Listed are 8 crystals of three elements with their mean nearest-neighbour distance and density, as calculated in SevenNet 0.13.0 with SevenNet-l3i5. Mean atomic masses were taken from the formulas and were not a result of the calculations.

| crystal | structure | mean atomic mass (u) | mean nearest-neighbour distance (Å) | density (g/cm³) |
|---|---|---|---|---|
| NiPtSi2 | Pmc2_1 | 77 | 2.3420 | 9.410 |
| LiGa2Ru | Heusler | 62 | 2.6305 | 7.332 |
| GdScO3 | Pnma | 50 | 2.1423 | 6.492 |
| CdTiO3 | cubic perovskite | 42 | 2.1042 | 5.892 |
| MgZn2Te3 | I-4m2 | 90 | 2.7087 | 4.767 |
| Zn2As2O7 | C2/m | 36 | 1.7764 | 4.752 |
| AlSbO4 | P3_121 | 35 | 1.7871 | 3.655 |
| Al2PN | R3m | 25 | 2.0109 | 2.780 |

- At the top of the range in mean nearest-neighbour distance stood MgZn2Te3 with 2.7087 Å, and at the bottom Zn2As2O7 with 1.7764 Å.
- On the whole, a higher mean atomic mass went with a larger mean nearest-neighbour distance in this table.
- Against this tendency, Zn2As2O7 had a higher mean atomic mass than Al2PN (36 u and 25 u) but a smaller mean nearest-neighbour distance (1.7764 Å and 2.0109 Å).